# Elastic constant C11 and volume per atom, computed for crystals that contain arsenic

Listed are 9 crystals that contain arsenic. For each, elastic constant C11 and volume per atom were calculated with MACE-MPA-0, using MACE 0.3.16.

| crystal | C11 (GPa) | volume per atom (Å³) |
|---|---|---|
| CaNbAsO6 (P312) | 228 | 12.996 |
| Ni2As (P-62m) | 221 | 12.634 |
| VMnAsP (P3m1) | 177 | 13.844 |
| Al2SbAs (P-4m2) | 102 | 26.355 |
| In3As2P (I-4m2) | 95 | 28.625 |
| GaIn5As5P (P3m1) | 90 | 28.311 |
| Ca3BiAs2P (P-6m2) | 51 | 35.851 |
| K2Ca2SbAs (P4mm) | 47 | 35.540 |
| Al4Sb2AsN (R3m) | 23 | 22.762 |

Crystals with a larger volume per atom tend to have a lower elastic constant C11. In3As2P and Al4Sb2AsN do not follow this tendency. The volume per atom of In3As2P is larger (28.625 Å³ vs. 22.762 Å³), yet its elastic constant C11 is higher than that of Al4Sb2AsN (95 GPa vs. 23 GPa).